### Survey of point defects in crystals that contain silicon with respect to change in volume per atom, distance to the site's neighbours and substitution energy

Listed below are 11 point defects in crystals that contain silicon together with their change in volume per atom, distance to the site's neighbours and substitution energy. Each value is the result of a MACE-MPA-0 calculation performed in MACE.

```
crystal    crystal structure                      defect  change in volume (%)  mean distance to neighbours (Å)  substitution energy (eV)
Si5Sn3                  Amm2  In-doped, cell of 32 atoms                  −0.9                           2.7221                       0.1
Si11Ge                  P3m1  As-doped, cell of 48 atoms                  −0.3                           2.4451                       0.0
Si7C                   P-4m2   N-doped, cell of 32 atoms                   0.0                           2.0729                      −0.8
Si5C                    P2/m   B-doped, cell of 24 atoms                   0.4                           1.7105                      −1.2
HfSiO4              I4_1/amd  In-doped, cell of 36 atoms                   0.8                           2.2804                       7.9
Si4SnC5                   Cm  Ge-doped, cell of 30 atoms                   1.0                           1.9968                       1.2
CoNiSi4               P4/mmm  Cu-doped, cell of 24 atoms                   1.2                           2.4159                       2.0
WSi2                  I4/mmm  Cd-doped, cell of 27 atoms                   1.5                           2.6868                       3.2
SiGeSn2O8                 P2  In-doped, cell of 48 atoms                   1.8                           2.1082                       1.6
KAlSiO4                 P31c  Ga-doped, cell of 42 atoms                   2.3                           1.8385                       4.8
MoSiC                   I4mm  Ga-doped, cell of 27 atoms                   2.5                           2.4876                      −0.8
```

No clear relation between the distance to the site's neighbours and the change in volume per atom can be seen in this table. For the 4 crystals that contain carbon, the distance to the site's neighbours averages 2.0669 Å. The corresponding figure for the other crystals is 2.3567 Å.